The following 17 crystals that contain magnesium are shown with density and mean nearest-neighbour distance. The calculations used PBEsol and were run in VASP.

| crystal | density (g/cm³) | mean nearest-neighbour distance (Å) |
|---|---|---|
| MgGeO3 (R-3) | 4.9 | 1.902 |
| Mg3SiGe2N6 (C2/m) | 5.0 | 2.016 |
| MgZnCd4N4 (P4/mmm) | 6.7 | 2.094 |
| MgSiAs2 (P3m1) | 3.5 | 2.381 |
| MgPd5P (P4/mmm) | 9.4 | 2.494 |
| MgAl3Si8 (R-3m) | 2.6 | 2.501 |
| Mg3ZnTe2Se2 (C2) | 4.0 | 2.552 |
| MgAl2Ge2 (P-3m1) | 3.8 | 2.588 |
| Mg5Te2Se2S (Imm2) | 3.4 | 2.592 |
| Mg2BeCd2Te5 (R3m) | 4.9 | 2.683 |
| Mg2Ge (P4/nmm) | 3.3 | 2.705 |
| Mg2Pd (antifluorite) | 4.2 | 2.706 |
| Mg4HgTe5 (R3m) | 4.6 | 2.793 |
| Mg6Te5Se (Cmmm) | 4.8 | 2.856 |
| Ba2Mg4Bi3As (Cm) | 5.7 | 2.948 |
| MgCd3 (P6_3/mmc) | 7.3 | 3.065 |
| Mg10CdPb (P-62m) | 3.5 | 3.125 |

The mean nearest-neighbour distance and the density show no clear relation here. Of these crystals, MgPd5P has the highest density, at 9.4 g/cm³. MgAl3Si8 has the lowest density, at 2.6 g/cm³.